### Crystals of space group P2_1 that contain antimony: computed lattice parameter b, bulk modulus and minimum optical phonon frequency

Using MACE at the MACE-MPA-0 level, we obtain the lattice parameter b, bulk modulus and minimum optical phonon frequency of 6 crystals of space group P2_1 that contain antimony, listed in the table.

```
crystal   b (Å)  bulk modulus (GPa)  min. optical phonon at Γ (cm⁻¹)
CsSbH2O4   6.96                  17                            32.02
CrAlCuSb   5.21                  72                            71.46
Mn2AlSb    5.00                  85                            92.40
CrAlFeSb   4.98                  92                            75.72
CrAlCoSb   4.89                 104                            76.32
Fe2BSb     4.88                 108                            74.55
```

The largest value of the lattice parameter b belongs to CsSbH2O4 (6.96 Å) and the smallest to Fe2BSb (4.88 Å). Sorting the crystals by lattice parameter b gives exactly the reverse of the order by bulk modulus, without exception.